Computed values of surface energy, density of states near the Fermi level and work function: films with (001) faces that contain nickel

Values of surface energy, density of states near the Fermi level and work function are given for 12 films with (001) faces that contain nickel. All were calculated with PBEsol in VASP.

| crystal | crystal structure | film | surface energy (J/m²) | DOS within 0.2 eV of the Fermi level (states/eV per atom) | work function (eV) |
|---|---|---|---|---|---|
| NiSi(001) | Pnma | 11.1 Å | 2.180 | 0.4 | 4.50 |
| NiCu(001) | C2/m | 15.4 Å | 2.393 | 1.1 | 4.45 |
| Co4Ni(001) | Immm | 12.2 Å | 2.957 | 1.2 | 4.48 |
| CoNiSi4(001) | C2/m | 12.9 Å | 2.023 | 0.4 | 5.05 |
| Co2Ni3(001) | Immm | 6.1 Å | 2.917 | 1.1 | 4.43 |
| Ni2Pt(001) | Immm | 3.9 Å | 2.323 | 1.9 | 4.49 |
| FeNi2(001) | P2/m | 18.1 Å | 2.483 | 1.0 | 5.12 |
| NiRuMo(001) | C2/m | 12.0 Å | 3.256 | 1.1 | 4.90 |
| Ni2SiGe(001) | P2_1 | 13.8 Å | 0.983 | 0.4 | 4.59 |
| Ni3Sn4(001) | C2/m | 10.0 Å | 1.076 | 0.6 | 4.37 |
| YNi(001) | Pnma | 8.1 Å | 1.458 | 0.7 | 3.17 |
| Al4Ni3(001) | C2/m | 13.6 Å | 1.616 | 0.5 | 4.46 |

Averaged over the 3 crystals that contain silicon, the density of states near the Fermi level is 0.4 states/eV per atom. Over the others it is 1.0 states/eV per atom. A higher surface energy mostly goes with a higher density of states near the Fermi level in this set. The tendency does not hold in every case. Compare NiSi(001) and Ni3Sn4(001): the former has the higher surface energy (2.180 J/m² against 1.076 J/m²), but its density of states near the Fermi level is lower (0.4 states/eV per atom against 0.6 states/eV per atom).